Entries: 7 crystals that contain oxygen. For each, formation energy, minimum direct gap and effective electron mass as calculated with LDA (ABINIT).

```
crystal	formation energy (eV/atom)	minimum direct gap (eV)	electron mass (mₑ)
NaLiO (P6_3/mmc)	-1.6948	3.397	0.43
MgZnSn2O6 (R3)	-2.1152	2.324	0.26
MgZnGe2O6 (R3)	-2.2124	3.346	0.30
MgZnO2 (R3m)	-2.3007	1.792	0.26
Si2CO6 (C2)	-2.5018	6.481	0.55
ZrTiGe2O6 (I4mm)	-2.5147	2.482	0.43
MgZnSi2O6 (R3)	-2.8654	5.072	0.41
```

Crystals with a larger minimum direct gap mostly have a larger effective electron mass as well. Exception: MgZnSi2O6 has the larger minimum direct gap (5.072 eV vs 2.482 eV for ZrTiGe2O6), but its effective electron mass is smaller (0.41 mₑ vs 0.43 mₑ). Averaged over the 4 crystals that contain zinc, the effective electron mass is 0.31 mₑ. Over the rest it is 0.47 mₑ. Effective electron mass along the group: MgZnSi2O6 0.41 mₑ, MgZnGe2O6 0.30 mₑ, MgZnSn2O6 0.26 mₑ. Falling at every step.